# Mean nearest-neighbour distance and density, computed for crystals of three elements

We calculated mean nearest-neighbour distance and density for 11 crystals of three elements with PET-OMAD-S, using UPET, and put the results in the table below.

```
crystal           structure  mean nearest-neighbour distance (Å)  density (g/cm³)
Ni3Cu3Sn2              Pmm2                                 2.57            9.640
HfSn3O8                Cmmm                                 2.07            7.486
FeSbS                P2_1/c                                 2.29            7.268
Ba4SO3                Pm-3m                                 2.90            5.375
ZnGeAs2                Ama2                                 2.42            5.300
SiGe5C2                P3m1                                 2.12            5.227
SnSeS                  Imma                                 2.63            5.200
KCdF3      cubic perovskite                                 2.38            4.089
Mg2Nb2O7               C2/m                                 1.89            3.876
K4PbO4                  P-1                                 2.34            3.810
K2HI                 P4/mmm                                 3.33            2.326
```

Sorting by density doesn't put mean nearest-neighbour distance in any recognisable order here.